# Calculated formation energy, minimum direct gap and mean nearest-neighbour distance for crystals of three elements

Using CP2K and optB88-vdW, the formation energy, minimum direct gap and mean nearest-neighbour distance were calculated for 13 crystals of three elements, as listed in the table below. The mean atomic mass needs no calculation, since the formula alone fixes it.

| crystal | structure | formation energy (eV/atom) | minimum direct gap (eV) | mean nearest-neighbour distance (Å) | mean atomic mass (u) |
|---|---|---|---|---|---|
| La2I3Cl3 | Amm2 | -2.32 | 1.92 | 3.06 | 95.6 |
| Ca4Te3S | Pm-3m | -1.90 | 1.75 | 3.11 | 71.9 |
| MoSeS | R3m | -0.85 | 1.51 | 2.48 | 69.0 |
| MoTeS | R3m | -0.58 | 1.27 | 2.56 | 85.2 |
| Si3Pb2C5 | P3m1 | 0.71 | 1.05 | 1.98 | 55.9 |
| CsSnCl3 | cubic perovskite | -1.67 | 1.00 | 3.03 | 71.6 |
| Sc2GeS4 | R3m | -1.65 | 0.91 | 2.51 | 41.5 |
| GaAlAs2 | I-42d | -0.48 | 0.89 | 2.49 | 61.6 |
| WMo3Te8 | P-6m2 | -0.12 | 0.81 | 2.77 | 124.4 |
| GaInS2 | P-3m1 | -0.70 | 0.63 | 2.47 | 62.2 |
| Nb2Pd3Se8 | Pbam | -0.60 | 0.59 | 2.52 | 87.4 |
| Nb2Pd3Te8 | Pbam | -0.41 | 0.31 | 2.70 | 117.4 |
| GeSn5N8 | Pm | 0.23 | 0.18 | 2.00 | 55.6 |

Crystals with a larger mean nearest-neighbour distance mostly have a higher mean atomic mass as well. Ca4Te3S does not fit this tendency. Its mean nearest-neighbour distance is larger than that of Nb2Pd3Te8 (3.11 Å against 2.70 Å), yet its mean atomic mass is lower (71.9 u against 117.4 u).